**Crystals that contain selenium: calculated band gaps**

For this exercise we took 13 crystals that contain selenium and calculated their band gaps with PBE+D3, using CP2K. The results are in the table. We did not relax the structures in this step. They had already been relaxed with PBE. Note for beginners: the mean atomic mass was obtained from the chemical formula alone, not from the calculations.

```json
[
  {"crystal": "Zn3CdSe4 (Pmm2)", "band gap (eV)": 0.8, "mean atomic mass (u)": 78},
  {"crystal": "ZnCdTeSe (R3m)", "band gap (eV)": 0.6, "mean atomic mass (u)": 96},
  {"crystal": "Mg3Zn4Se5S2 (R3m)", "band gap (eV)": 1.4, "mean atomic mass (u)": 57},
  {"crystal": "Na2SeO (P31m)", "band gap (eV)": 0.6, "mean atomic mass (u)": 35},
  {"crystal": "Sb4Te3Se3 (C2/m)", "band gap (eV)": 0.0, "mean atomic mass (u)": 111},
  {"crystal": "GaInSe3 (R3c)", "band gap (eV)": 0.0, "mean atomic mass (u)": 84},
  {"crystal": "ZnCdSe2 (P-4m2)", "band gap (eV)": 0.7, "mean atomic mass (u)": 84},
  {"crystal": "BaSe (rock salt)", "band gap (eV)": 1.9, "mean atomic mass (u)": 108},
  {"crystal": "KNa3Se2 (C2/m)", "band gap (eV)": 1.5, "mean atomic mass (u)": 44},
  {"crystal": "GaCuSeS (P3m1)", "band gap (eV)": 0.0, "mean atomic mass (u)": 61},
  {"crystal": "CuPb4Se4S4 (R3m)", "band gap (eV)": 0.0, "mean atomic mass (u)": 103},
  {"crystal": "GaCuSeS (Pmm2)", "band gap (eV)": 0.0, "mean atomic mass (u)": 61},
  {"crystal": "Zn4CdSe5 (I-4m2)", "band gap (eV)": 0.9, "mean atomic mass (u)": 77}
]
```

It was also useful to average by group. For the 3 crystals that contain gallium, the mean band gap came to 0.0 eV, compared with 0.8 eV for the remaining crystals. Sorting the crystals by band gap did not put the mean atomic mass in any clear order.